The table holds band gaps for 6 crystals of three elements. The values come from SCAN calculations run in VASP. Structures had been relaxed with rev-vdW-DF2 before these calculations. No calculation lies behind the mean atomic mass. The formula fixes it.

<table>
<tr><th>crystal</th><th>band gap (eV)</th><th>mean atomic mass (u)</th></tr>
<tr><td>W3MoSe8 (Pmm2)</td><td>1.059</td><td>107</td></tr>
<tr><td>ReMoSe4 (Cm)</td><td>0.000</td><td>100</td></tr>
<tr><td>W3MoS8 (Imm2)</td><td>1.080</td><td>75</td></tr>
<tr><td>ReMoS4 (P-6m2)</td><td>0.000</td><td>68</td></tr>
<tr><td>InB7N8 (Cmm2)</td><td>2.788</td><td>19</td></tr>
<tr><td>AlB2N3 (R-3c)</td><td>3.349</td><td>15</td></tr>
</table>

The tendency is clear but not strict: a higher mean atomic mass usually means a smaller band gap. W3MoSe8 goes against this: its mean atomic mass is higher than that of ReMoS4 (107 u against 68 u), yet its band gap is larger (1.059 eV against 0.000 eV).